Listed here are 10 crystals that contain scandium with their mean nearest-neighbour distance and band gap. These are calculated values, obtained with PBEsol in VASP 6.6.1, not measurements.

| crystal | structure | mean nearest-neighbour distance (Å) | band gap (eV) |
|---|---|---|---|
| YScAl2N4 | Pm | 1.953 | 2.32 |
| YSc2AlO6 | Cm | 1.979 | 3.70 |
| ScV2AgO6 | I-42m | 1.986 | 0.00 |
| ScCuSO | R3m | 2.129 | 0.29 |
| BaSrScBiO6 | R3 | 2.195 | 1.99 |
| La3Sc2N5 | C2/m | 2.338 | 0.00 |
| ScAl2InSe6 | R3 | 2.575 | 1.29 |
| ScCuTe2 | R-3m | 2.820 | 0.00 |
| Sc5Sn3 | P6_3/mcm | 2.900 | 0.00 |
| Sc3Al | P6_3/mmc | 3.026 | 0.00 |

The mean nearest-neighbour distance ranges from 1.953 Å for YScAl2N4 to 3.026 Å for Sc3Al. As a rule, crystals with a larger mean nearest-neighbour distance have a smaller band gap, though the tendency is not strict. One exception is ScAl2InSe6. Its mean nearest-neighbour distance is larger than that of ScV2AgO6 (2.575 Å against 1.986 Å), yet its band gap is larger (1.29 eV against 0.00 eV). Although the mean nearest-neighbour distance of YSc2AlO6 (1.979 Å) is close to that of ScV2AgO6 (1.986 Å), their band gaps are well apart, at 3.70 eV and 0.00 eV.